For 9 crystals of four elements, the volume per atom, minimum optical phonon frequency and density were obtained from PBE calculations carried out with VASP 6.6.1, and the results are collected in the following table.

| crystal | volume per atom (Å³) | min. optical phonon at Γ (cm⁻¹) | density (g/cm³) |
|---|---|---|---|
| Cd5TeSe2S2 (I-4m2) | 29.44 | 27.1 | 5.14 |
| AlGaBiAs (Pmm2) | 28.23 | 53.9 | 5.60 |
| Zn2Cd4TeS5 (P3m1) | 25.62 | 26.1 | 4.69 |
| InCuSeS (Cc) | 23.58 | 61.1 | 5.09 |
| Hf2Ge2PI (P4mm) | 20.57 | 67.6 | 8.88 |
| Ba2MnSnO6 (P-3m1) | 15.88 | 49.6 | 5.69 |
| BaMoGeO6 (P312) | 15.03 | -55.5 | 4.94 |
| LaTiAsO6 (P312) | 12.98 | 103.1 | 5.08 |
| ScAlInN3 (Imm2) | 11.10 | -155.0 | 5.71 |

The extremes of the minimum optical phonon frequency in this set are LaTiAsO6, at 103.1 cm⁻¹, and ScAlInN3, at -155.0 cm⁻¹, the former being the highest and the latter the lowest. No clear relation between the minimum optical phonon frequency and the density appears in this table.

The negative entries among the phonon frequencies represent imaginary modes, and a structure that has them is not stable in the form for which they were computed.